## Crystals with the Heusler structure: minimum optical phonon frequency and Debye temperature

The following table collects the calculated minimum optical phonon frequency and Debye temperature of 10 crystals with the Heusler structure. The calculations were carried out in the unnamed plane-wave code at the r2SCAN level.

| crystal | min. optical phonon at Γ (cm⁻¹) | elastic Debye temperature (K) |
|---|---|---|
| RuWGe2 | 37.9 | 228.96 |
| Ti2TaW | 62.3 | 216.23 |
| PaInRu2 | 108.6 | 221.47 |
| IrWGe2 | 113.0 | 276.39 |
| PtWGe2 | 120.7 | 297.26 |
| LiSc2Rh | 147.4 | 311.86 |
| Ti2NbPt | 165.7 | 339.46 |
| TaNbMo2 | 187.2 | 342.12 |
| NbWMo2 | 187.4 | 411.18 |
| LiAl2Co | 231.6 | 627.82 |

Crystals with a higher minimum optical phonon frequency tend to have a higher Debye temperature as well. The tendency does not hold for Ti2TaW and RuWGe2. With a minimum optical phonon frequency of 62.3 cm⁻¹, Ti2TaW exceeds RuWGe2 (37.9 cm⁻¹), but the Debye temperature of Ti2TaW, 216.23 K, is lower than that of RuWGe2, 228.96 K. Of all crystals listed, LiAl2Co has the highest Debye temperature (627.82 K) and Ti2TaW the lowest (216.23 K).